The table below lists the maximum gap near the Fermi level and maximum atomic spin moment of 14 point defects in crystals that contain sulfur. All values were calculated with PBE0 in VASP. The crystal structures used here were relaxed beforehand with PBE.

```
crystal     crystal structure                                               defect  max. gap near the Fermi level (eV)  max. spin moment of an atom (μB)
Cd4TeSe2S                  Pm           Cd vacancy (site 3 of 4), cell of 31 atoms                                1.30                             0.001
ZrSn3S8                  R-3m                           Cl-doped, cell of 48 atoms                                1.25                             0.052
Mg2SeS                  F-43m                            P-doped, cell of 32 atoms                                2.36                             0.324
NbTl3Se2S2               Fmm2     S-on-Tl antisite (6-fold site), cell of 32 atoms                                1.87                             0.275
ZnCd2SeS2                P3m1                                             12.5% As                                1.09                             0.301
Pb6SeS5                 P-3m1                                             5.56% Cu                                1.08                             0.048
KYS2                     R-3m                                             12.5% As                                1.94                             0.340
Cd2SeS                   P3m1                           Au-doped, cell of 36 atoms                                1.04                             0.223
BaS                 rock salt                    Li interstitial, cell of 33 atoms                                2.78                             0.008
MnZnS2                     Cm                    Zn interstitial, cell of 33 atoms                                1.60                             4.413
Mg4Te2SeS                  Pm                            P-doped, cell of 32 atoms                                2.06                             0.146
Zn2SeS                   P3m1  Zn vacancy (next to 1 S and 3 Se), cell of 35 atoms                                2.02                             0.292
KFeS2                    C2/c                           Sb-doped, cell of 32 atoms                                1.77                             3.554
KLuS2                    R-3m                                             14.3% Sr                                2.83                             0.061
```

There is no clear connection here between the maximum atomic spin moment and the maximum gap near the Fermi level. Of the crystals in the table, KLuS2 with 14.3% Sr has the largest maximum gap near the Fermi level, at 2.83 eV, and Au-doped Cd2SeS has the smallest, at 1.04 eV.